Table of surface energy and density of states near the Fermi level for films with (110) faces

For 16 films with (110) faces, the surface energy and density of states near the Fermi level below were calculated with PBE in SIESTA 5.4.2.

\begin{tabular}{lrrrr}
\hline
crystal & crystal structure & film & surface energy (J/m²) & DOS within 0.2 eV of the Fermi level (states/eV per atom) \\
\hline
InTe(110) & rock salt & 20.0 Å & 0.330 & 0.53 \\
CrCoIrPb(110) & F-43m & 4.5 Å & 0.900 & 1.35 \\
In2Au(110) & antifluorite & 7.1 Å & 0.573 & 0.40 \\
FeRu(110) & CsCl type & 6.3 Å & 2.486 & 1.37 \\
Sc2CN(110) & P4/mmm & 6.9 Å & 1.287 & 0.53 \\
TiVSi2Ge2(110) & F222 & 4.2 Å & 1.296 & 0.61 \\
ZrTiC2(110) & P4/mmm & 9.1 Å & 1.567 & 0.17 \\
NbVC2(110) & P4/mmm & 4.4 Å & 1.512 & 0.47 \\
LaTiSi2(110) & Pmn2\_1 & 10.1 Å & 1.032 & 0.78 \\
Fe2CoNi(110) & P4/mmm & 4.1 Å & 2.285 & 0.73 \\
Zr2CuOs(110) & P4/mmm & 4.6 Å & 1.763 & 0.92 \\
HfCoSi(110) & half-Heusler & 4.1 Å & 1.929 & 0.83 \\
FeCu3(110) & P4/mmm & 3.6 Å & 1.942 & 0.58 \\
ZnAl3FeNi3(110) & P4mm & 10.3 Å & 1.890 & 0.67 \\
ZrN(110) & rock salt & 9.8 Å & 2.660 & 0.34 \\
ScTaGe4(110) & F222 & 8.9 Å & 1.496 & 0.54 \\
\hline
\end{tabular}

Knowing the surface energy of a crystal in this table says little about its density of states near the Fermi level. The density of states near the Fermi level averages 0.97 states/eV per atom over the 3 crystals that contain cobalt and 0.61 states/eV per atom over all others. The highest density of states near the Fermi level belongs to FeRu(110), the lowest to ZrTiC2(110).